**Crystals of three elements compared by effective hole mass and minimum optical phonon frequency**

None of the values below were measured. The effective hole mass and minimum optical phonon frequency of these 6 crystals of three elements were calculated with optB88-vdW in CP2K.

```json
[
  {"crystal": "B2PN", "structure": "P-6m2", "hole mass (mₑ)": 0.13, "min. optical phonon at Γ (cm⁻¹)": -225},
  {"crystal": "TiPdGe", "structure": "half-Heusler", "hole mass (mₑ)": 0.88, "min. optical phonon at Γ (cm⁻¹)": 196},
  {"crystal": "GaBAs2", "structure": "P-4m2", "hole mass (mₑ)": 0.13, "min. optical phonon at Γ (cm⁻¹)": 123},
  {"crystal": "B2PN", "structure": "R3m", "hole mass (mₑ)": 0.32, "min. optical phonon at Γ (cm⁻¹)": 308},
  {"crystal": "GaInS2", "structure": "P-6m2", "hole mass (mₑ)": 0.30, "min. optical phonon at Γ (cm⁻¹)": -37},
  {"crystal": "CaSnO2", "structure": "P4mm", "hole mass (mₑ)": 1.24, "min. optical phonon at Γ (cm⁻¹)": 148}
]
```

By and large, the higher the minimum optical phonon frequency, the larger the effective hole mass. Not every pair fits. With a minimum optical phonon frequency of 308 cm⁻¹, B2PN (R3m) is ahead of CaSnO2 at 148 cm⁻¹, but its effective hole mass of 0.32 mₑ is smaller than the 1.24 mₑ of CaSnO2. Split the table in two. The 3 crystals that contain boron average 0.19 mₑ in effective hole mass, the remainder 0.81 mₑ. Reading the table requires one convention: a negative phonon frequency represents an imaginary frequency. Such a frequency means this form of the structure is not stable.